Formation energy and electronic permittivity of crystals of space group Cm

Collected below are 14 crystals of space group Cm and their formation energy and electronic permittivity, each value the result of a PBEsol calculation in the unnamed plane-wave code.

```
crystal       formation energy (eV/atom)  electronic relative permittivity
HfSnO4                            -2.538                              4.06
Ba3SrCaO5                         -2.673                              4.19
CuAg2Se3C3N3                       0.357                              4.31
Al5GaAs3P3                        -0.472                              9.33
MgCdTe2                           -0.601                              6.94
Mg2Cd2Se3S                        -0.916                              5.71
B2AsP                             -0.217                              9.55
Ga3InTe2S4                        -0.545                              6.71
K2Li3TlI3Br3                      -1.437                              3.92
Al5BP6                            -0.465                              9.09
MgCdS2                            -1.033                              5.05
Ga4AsP3                           -0.380                             11.30
Ca3NbVO8                          -2.899                              3.83
Lu3YO6                            -3.557                              4.60
```

Ga4AsP3 tops the list for electronic permittivity with 11.30, while Ca3NbVO8 comes last with 3.83. As a rule, electronic permittivity and formation energy rise together in this table. MgCdTe2 and CuAg2Se3C3N3 go against this tendency. MgCdTe2 has the higher electronic permittivity (6.94 against 4.31), yet its formation energy is lower than that of CuAg2Se3C3N3: -0.601 eV/atom compared with 0.357 eV/atom. The 4 crystals that contain phosphorus have a mean electronic permittivity of 9.82, the others one of 4.93.